**Table of density of states near the Fermi level, mean nearest-neighbour distance and density for crystals of space group R-3m**

Calculated density of states near the Fermi level, mean nearest-neighbour distance and density are given here for 11 crystals of space group R-3m. The method is PBE, and the program is VASP 6.6.1.

```
crystal    DOS within 0.2 eV of the Fermi level (states/eV per atom)  mean nearest-neighbour distance (Å)  density (g/cm³)
ScAlAs2                                                        0.193                                 2.67              4.7
Zn2SeS                                                         0.217                                 2.60              5.6
AgSnSe2                                                        0.254                                 2.85              6.8
ZrHf3N4                                                        0.296                                 2.26             12.0
LaScH4                                                         0.322                                 2.15              4.3
Mg3Sn2S2                                                       0.409                                 2.66              3.8
Mg2ZnPt3                                                       0.420                                 2.65             11.4
Zr2Si                                                          0.428                                 2.63              5.4
Al4CoCu                                                        0.485                                 2.44              4.1
Nb3VN4                                                         0.622                                 2.16              7.8
In2Cu3Rh3                                                      0.721                                 2.66             10.0
```

The density of states near the Fermi level does not follow the density in any clear way here.